This exercise uses calculated data for 8 crystals of four elements. The table gives density, minimum direct gap, mean nearest-neighbour distance and effective hole mass, obtained with r2SCAN in VASP 6.6.1.

| crystal | structure | density (g/cm³) | minimum direct gap (eV) | mean nearest-neighbour distance (Å) | hole mass (mₑ) |
|---|---|---|---|---|---|
| Ga2CuPSe2 | I-4m2 | 5.10 | 0.56 | 2.38 | 0.243 |
| Zn3GaInO6 | R3m | 5.91 | 0.87 | 1.99 | 0.850 |
| Al4SbAs2P | P3m1 | 3.58 | 0.93 | 2.46 | 0.289 |
| Y2ScAlN4 | Cm | 5.05 | 1.62 | 2.15 | 0.639 |
| LiAgGeS3 | P2_1 | 3.70 | 2.17 | 2.28 | 1.675 |
| ZrHfGe2O6 | Amm2 | 6.08 | 3.38 | 1.94 | 0.804 |
| Sc3Ga3WO12 | R3 | 5.77 | 3.80 | 1.93 | 2.778 |
| SrCaZr2O6 | I-42m | 4.97 | 4.32 | 2.18 | 1.067 |

The highest density in the table belongs to ZrHfGe2O6, at 6.08 g/cm³. The lowest belongs to Al4SbAs2P, at 3.58 g/cm³. There is a general trend between the density and the mean nearest-neighbour distance. It is not strict, but a higher density mostly means a smaller mean nearest-neighbour distance. Ga2CuPSe2 and SrCaZr2O6 run against this tendency. Although Ga2CuPSe2 has the higher density (5.10 g/cm³, compared with 4.97 g/cm³ for SrCaZr2O6), its mean nearest-neighbour distance of 2.38 Å is larger than the 2.18 Å of SrCaZr2O6.

A calculation like this cannot settle whether a crystal can be made. Several of the crystals here exist only on paper.